The table holds mean nearest-neighbour distance and lattice parameter c for 8 crystals with the wurtzite structure. The values come from PET-OMat-S calculations run in UPET. Mean atomic mass comes from the formula alone, not from the calculations.

| crystal | mean atomic mass (u) | mean nearest-neighbour distance (Å) | c (Å) |
|---|---|---|---|
| WP | 107.4 | 2.4097 | 8.32 |
| MgTe | 76.0 | 2.8186 | 7.49 |
| MgSe | 51.6 | 2.5953 | 6.85 |
| AlAs | 51.0 | 2.4801 | 6.64 |
| MgS | 28.2 | 2.4645 | 6.47 |
| WN | 98.9 | 2.0166 | 6.41 |
| NiS | 45.4 | 2.1763 | 6.12 |
| MgO | 20.2 | 1.9934 | 5.13 |

Crystals with a larger mean nearest-neighbour distance mostly have a larger lattice parameter c as well. MgSe and WP do not fit. The mean nearest-neighbour distance is larger for MgSe (2.5953 Å against 2.4097 Å), while the lattice parameter c of MgSe is smaller (6.85 Å against 8.32 Å). Lattice parameter c ranges from 5.13 Å for MgO to 8.32 Å for WP.